### Selected films with (0001) faces and their calculated ionisation energy, band gap, surface energy and electron affinity

For 11 films with (0001) faces, the ionisation energy, band gap, surface energy and electron affinity given here were obtained from calculations with PBE, performed in VASP.

\begin{tabular}{lrrrrrr}
\hline
crystal & crystal structure & film & ionisation energy (eV) & band gap (eV) & surface energy (J/m²) & electron affinity (eV) \\
\hline
Rh2O3(0001) & R-3c & 14.0 Å & 4.96 & 0.46 & 1.2 & 4.503 \\
HfC(0001) & P6\_3/mmc & 11.6 Å & 3.92 & 0.36 & 1.6 & 3.568 \\
LaCl3(0001) & P6\_3/m & 8.8 Å & 7.22 & 3.65 & 0.3 & 3.567 \\
Lu2O3(0001) & P-3m1 & 17.3 Å & 6.59 & 3.92 & 0.7 & 2.673 \\
Li3Sb(0001) & P6\_3/mmc & 12.5 Å & 3.11 & 0.85 & 0.4 & 2.254 \\
MgO(0001) & P6\_3/mmc & 8.5 Å & 5.56 & 3.31 & 0.8 & 2.241 \\
AlN(0001) & P6\_3/mmc & 6.3 Å & 5.42 & 3.19 & 0.8 & 2.231 \\
Na3P(0001) & P6\_3/mmc & 17.5 Å & 2.65 & 0.45 & 0.3 & 2.207 \\
MgTiO3(0001) & R-3 & 18.7 Å & 4.28 & 2.27 & 1.8 & 2.012 \\
La2O3(0001) & P-3m1 & 12.4 Å & 5.56 & 4.04 & 0.6 & 1.516 \\
Y2O3(0001) & R-3c & 15.2 Å & 3.46 & 2.27 & 1.4 & 1.193 \\
\hline
\end{tabular}

Among the crystals in the table, La2O3(0001) has the largest band gap, at 4.04 eV, and HfC(0001) has the smallest band gap, at 0.36 eV. A higher ionisation energy is, for the most part, accompanied by a larger band gap. One deviation concerns Rh2O3(0001) and Y2O3(0001). The ionisation energy is higher for Rh2O3(0001), at 4.96 eV against 3.46 eV, but the band gap of Rh2O3(0001), 0.46 eV, is smaller than that of Y2O3(0001), 2.27 eV.